### Crystals that contain gold: mean nearest-neighbour distance and density

For 9 crystals that contain gold, I give the mean nearest-neighbour distance and density below. These are calculated values, obtained with EAM as implemented in LAMMPS. Unlike the other columns, the mean atomic mass follows from the formula alone.

| crystal | mean atomic mass (u) | mean nearest-neighbour distance (Å) | density (g/cm³) |
|---|---|---|---|
| Au4Pt (R-3m) | 196.59 | 2.83 | 19.66 |
| Ag2Au3Pt (P4mm) | 166.96 | 2.82 | 16.77 |
| AuPd3Pt (Pmmm) | 142.26 | 2.74 | 15.59 |
| TiAu (WC type) | 122.42 | 2.93 | 11.37 |
| Cu3Au2 (C2/m) | 116.92 | 2.59 | 14.37 |
| TiCu2Au (F-43m) | 92.98 | 2.69 | 10.28 |
| Cu6AuPd (Fm-3m) | 85.58 | 2.63 | 11.00 |
| Mg3Au (P6_3/mmc) | 67.47 | 3.04 | 5.45 |
| Mg5Au (R32) | 53.08 | 3.10 | 4.15 |

Where the mean atomic mass is higher, the density is usually higher too. I note an exception in TiAu and Cu3Au2. The mean atomic mass is 122.42 u for TiAu and 116.92 u for Cu3Au2, and the density is 11.37 g/cm³ and 14.37 g/cm³, so the density of TiAu is lower. TiAu is the less dense crystal despite its heavier atoms. The reason is its volume per atom, 17.87 Å³ compared with 13.51 Å³ for Cu3Au2, which more than offsets the extra mass. For density, the range runs from 4.15 g/cm³ for Mg5Au up to 19.66 g/cm³ for Au4Pt. The crystals that contain platinum, 3 in number, average 17.34 g/cm³ in density, while the rest average 9.44 g/cm³.